Here you will find calculated values of the minimum direct gap and volume per atom for 10 crystals of two elements. The calculations were done with PBEsol in VASP. Please keep in mind that the mean atomic mass follows from the formula alone and did not come out of the calculations.

```
crystal             mean atomic mass (u)  minimum direct gap (eV)  volume per atom (Å³)
IrSb3 (Im-3)                       139.4                    0.174                  25.0
Ru2Ge3 (P-4c2)                      84.0                    0.338                  15.1
AgCl (zinc blende)                  71.7                    1.032                  25.5
PbSe (P6_3/mmc)                    143.1                    1.042                  34.9
BaTe2 (I4/mcm)                     130.8                    1.116                  37.2
MnF2 (P4_2/mnm)                     31.0                    2.132                  12.9
Al2Se3 (P6_1)                       58.2                    2.401                  24.2
LiC (I4_1/acd)                       9.5                    3.414                  11.5
BeS (rock salt)                     20.5                    4.287                  12.1
YF3 (Fm-3m)                         36.5                    6.157                  10.4
```

Crystals with a higher mean atomic mass mostly have a smaller minimum direct gap, though not in every case. Not every pair follows the trend. PbSe, whose mean atomic mass is higher than that of Ru2Ge3 (143.1 u versus 84.0 u), has a minimum direct gap of 1.042 eV, which is larger than the 0.338 eV found for Ru2Ge3.

BaTe2 and AgCl also go against the tendency. Of the two, BaTe2 has the higher mean atomic mass (130.8 u versus 71.7 u), and still its minimum direct gap is larger, with 1.116 eV for BaTe2 against 1.032 eV for AgCl. The largest minimum direct gap in the table belongs to YF3, at 6.157 eV. The smallest belongs to IrSb3, at 0.174 eV.